This table gives calculated values, not measured ones: the mean nearest-neighbour distance, electronic permittivity, static permittivity and band gap of 12 crystals of space group P6_3/mmc, obtained with r2SCAN in the unnamed plane-wave code.

| crystal | mean nearest-neighbour distance (Å) | electronic relative permittivity | static relative permittivity | band gap (eV) |
|---|---|---|---|---|
| LiO | 1.783 | 2.9 | 8.62 | 2.8 |
| GaCuO2 | 1.884 | 5.5 | 9.82 | 1.3 |
| CuScO2 | 1.895 | 5.5 | 12.46 | 2.6 |
| LiYO2 | 1.902 | 3.2 | 17.06 | 3.9 |
| ScAuO2 | 2.063 | 6.6 | 13.60 | 2.2 |
| LiTaO2 | 2.114 | 7.4 | 14.05 | 2.1 |
| LiNbO2 | 2.118 | 8.3 | 14.79 | 1.8 |
| Hf2SN2 | 2.251 | 7.9 | 20.00 | 1.2 |
| Zr2SN2 | 2.273 | 8.6 | 21.72 | 0.9 |
| LiCuS | 2.421 | 7.1 | 37.47 | 1.3 |
| AgCl | 2.612 | 3.7 | 8.73 | 1.8 |
| CaSe | 2.890 | 4.1 | 7.51 | 2.9 |

A higher static permittivity tends to go with a higher electronic permittivity in this table. The tendency does not hold between LiYO2 and GaCuO2: the static permittivity is 17.06 for LiYO2 and 9.82 for GaCuO2, but the electronic permittivity is 3.2 for LiYO2 and 5.5 for GaCuO2, so LiYO2 has the lower electronic permittivity.